Minimum optical phonon frequency, density, maximum zone-centre phonon frequency without LO shift and volume per atom of crystals that contain cadmium

9 crystals that contain cadmium listed. Their minimum optical phonon frequency, density, maximum zone-centre phonon frequency without LO shift and volume per atom were calculated with MACE-MPA-0, run in MACE 0.3.16.

| crystal | structure | min. optical phonon at Γ (cm⁻¹) | density (g/cm³) | max. phonon at Γ, no LO shift (cm⁻¹) | volume per atom (Å³) |
|---|---|---|---|---|---|
| CdCoB2 | Amm2 | 34 | 7.09 | 1092 | 11.3 |
| CdCu3Sn2O8 | Imm2 | 40 | 6.23 | 623 | 12.7 |
| BaMgCd2O4 | P4/mmm | -226 | 5.98 | 563 | 15.6 |
| Mn4CdP4S | I4/mmm | -100 | 4.54 | 369 | 17.8 |
| CdHgPCl | Pmm2 | 47 | 5.36 | 365 | 29.4 |
| TiCdTeO2 | P4/mmm | -337 | 5.89 | 354 | 18.0 |
| MgZnCd2S4 | P222_1 | 49 | 3.86 | 344 | 23.8 |
| GaCd2CuTe4 | Cm | 33 | 5.53 | 181 | 32.6 |
| ThCdIr | P-62m | 41 | 13.17 | 165 | 22.6 |

Most crystals here follow one pattern. The higher the maximum zone-centre phonon frequency without LO shift, the smaller the volume per atom. A few break it. Not all pairs follow. For CdHgPCl, maximum zone-centre phonon frequency without LO shift is 365 cm⁻¹ and volume per atom is 29.4 Å³. For ThCdIr, maximum zone-centre phonon frequency without LO shift is 165 cm⁻¹ and volume per atom is 22.6 Å³. So the higher maximum zone-centre phonon frequency without LO shift comes with the larger volume per atom here. For maximum zone-centre phonon frequency without LO shift, CdCoB2 is at the top with 1092 cm⁻¹ and ThCdIr at the bottom with 165 cm⁻¹. Negative values in the phonon table are imaginary frequencies. The structure is not stable in this form. Not all of these crystals may be possible to make. Calculations of this kind cannot tell. Some are only known on paper.